Calculated density and volume per atom of crystals of three elements

We calculate the density and volume per atom of 10 crystals of three elements with LDA in CP2K, and the following table reports the results. The column of mean atomic masses follows from the formulas and owes nothing to the calculations.

```
crystal           density (g/cm³)  mean atomic mass (u)  volume per atom (Å³)
Cd3HgTe4 (P-4m2)             6.47                   131                  33.6
Hg5Te4Se (I-4m2)             8.08                   159                  32.7
Cd4TeS3 (Cm)                 5.28                    84                  26.5
CdHgS2 (P-4m2)               6.37                    94                  24.6
Ca2IN (R-3m)                 4.27                    55                  21.5
YAl2Si2 (P-3m1)              3.47                    40                  19.0
Ga6PN5 (P-6m2)               4.40                    43                  16.3
Ga4AsN3 (Cm)                 6.03                    49                  13.6
CdGeO3 (R-3)                 7.00                    47                  11.1
Mg4CuO5 (I4/mmm)             4.36                    24                   9.2
```

- Among these crystals, Cd3HgTe4 has the largest volume per atom, 33.6 Å³, and Mg4CuO5 the smallest, 9.2 Å³.
- The volume per atom and the mean atomic mass largely move together: where the volume per atom is larger, the mean atomic mass is usually higher too.
- Compare YAl2Si2 with Ga4AsN3. The volume per atom of YAl2Si2 is larger (19.0 Å³ against 13.6 Å³), while its mean atomic mass is lower (40 u against 49 u).
- The 3 crystals that contain tellurium have a mean volume per atom of 30.9 Å³, the others one of 16.5 Å³.